Calculated values of the net spin moment per atom, density, formation energy and mean nearest-neighbour distance are given below for 18 crystals that contain iron. They were obtained with rev-vdW-DF2, using VASP.

```
crystal   structure  net moment per atom (μB)  density (g/cm³)  formation energy (eV/atom)  mean nearest-neighbour distance (Å)
FeIBr           R3m                      0.00              5.4                       -0.48                               2.6834
FeP            Pnma                      0.00              6.4                       -0.67                               2.2211
NbFeTe4        P2/m                      0.10              7.2                       -0.19                               2.6487
FeI3       P6_3/mcm                      0.25              5.8                       -0.41                               2.6144
FeS           P-62c                      0.33              5.8                       -0.45                               2.2218
InFePI         P4mm                      0.37              5.5                        0.12                               2.5671
TiFeCl6          R3                      0.50              2.9                       -1.39                               2.3710
VFeS2F2        Pmm2                      0.53              4.0                       -1.41                               2.1113
FeC2N2O2       C2/m                      0.57              2.7                       -0.37                               1.3076
CrFeSe2       P-4m2                      0.64              5.9                       -0.28                               2.3853
FeTe      NiAs type                      0.82              8.4                        0.03                               2.5906
FeCuTeO      P4/nmm                      0.87              6.1                       -0.42                               2.2868
FeNiI4         C2/m                      0.99              5.8                       -0.38                               2.7474
CrFeBr6          R3                      1.00              4.6                       -0.84                               2.5091
FeClO          Pmmn                      1.30              3.8                       -1.06                               2.0458
MnFeCl4        C2/m                      1.50              3.2                       -0.98                               2.4786
FeNi        WC type                      1.53              8.7                        0.02                               2.4887
FeCo      CsCl type                      2.24              8.5                       -0.03                               2.4405
```

The values of the formation energy extend from -1.41 eV/atom, obtained for VFeS2F2, up to 0.12 eV/atom, obtained for InFePI. The density and the formation energy are broadly related in the same sense, a higher density usually going with a higher formation energy. The tendency does not hold for FeP and InFePI. Here FeP has the higher density (6.4 g/cm³, against 5.5 g/cm³ for InFePI), but its formation energy, -0.67 eV/atom, is lower than the 0.12 eV/atom found for InFePI. The mean formation energy is -1.14 eV/atom among the 3 crystals that contain chlorine and -0.38 eV/atom among the remaining ones.